**Crystals of space group P-4m2 that contain nitrogen compared by Poisson's ratio and band gap**

The table lists Poisson's ratio and band gap for 14 crystals of space group P-4m2 that contain nitrogen, all calculated with PBEsol in VASP 6.6.1.

| crystal | Poisson's ratio | band gap (eV) |
|---|---|---|
| ScAl2Ga3N6 | 0.313 | 2.36 |
| YScN2 | 0.377 | 1.73 |
| YAlN2 | 0.380 | 0.78 |
| YInN2 | 0.376 | 0.52 |
| YGaN2 | 0.390 | 0.37 |
| CsYCdN2 | 0.335 | 0.21 |
| KYCdN2 | 0.303 | 0.15 |
| Co2NCl | 0.390 | 0.00 |
| Co2NF | 0.427 | 0.00 |
| Pd2NCl | 0.407 | 0.00 |
| LiAgPbN2 | 0.320 | 0.00 |
| Pt2NCl | 0.409 | 0.00 |
| LiAgSnN2 | 0.312 | 0.00 |
| In2AsN | 0.357 | 0.00 |

Here, knowing the band gap of a crystal says little about its Poisson's ratio. With 0.427, Co2NF has the highest Poisson's ratio in the table, while KYCdN2 has the lowest, 0.303. Replacing one element by the next heavier member of its group, as in YAlN2 0.380, YGaN2 0.390, YInN2 0.376, does not move the Poisson's ratio steadily one way. For the 3 crystals that contain chlorine, the mean Poisson's ratio comes to 0.402. The other crystals give a mean of 0.354.

Measured band gaps are usually larger than those calculated with PBEsol.